## Calculated surface energy and mean nearest-neighbour distance of films with (001) faces

Surface energy and mean nearest-neighbour distance, calculated with PET-MAD-S 1.6 in UPET 0.3.1, for 16 films with (001) faces. Values are below.

```
crystal	crystal structure	film	surface energy (J/m²)	mean nearest-neighbour distance (Å)
Cs2AgF4(001)	I4/mmm	7.4 Å	0.14	2.444
Cs2Te(001)	Pnma	17.1 Å	0.20	3.726
PdSe2(001)	Pa-3	12.5 Å	0.27	2.451
CdSe2O5(001)	C2/c	13.1 Å	0.28	1.761
AuSn4(001)	Ccce	6.6 Å	0.41	2.710
GeO2(001)	C2/m	12.8 Å	0.47	1.795
ZnP2(001)	P2_1/c	11.2 Å	0.85	2.218
Ga2Cu(001)	P4/mmm	5.8 Å	1.00	2.608
RuSe2(001)	Pa-3	8.9 Å	1.07	2.403
MgF2(001)	rutile	7.6 Å	1.21	1.913
Au(001)	bcc	5.0 Å	1.25	2.802
NbAl12(001)	Im-3	3.8 Å	1.26	2.698
MgWO4(001)	P2/c	7.4 Å	1.31	1.836
Sc2Pt(001)	Pnma	16.5 Å	1.41	2.651
ThPd(001)	Pnma	8.7 Å	1.43	2.852
W(001)	Pm-3n	3.1 Å	3.62	2.445
```

In this table, mean nearest-neighbour distance does not track surface energy in any visible way. For mean nearest-neighbour distance, Cs2Te(001) is at the top with 3.726 Å and CdSe2O5(001) at the bottom with 1.761 Å.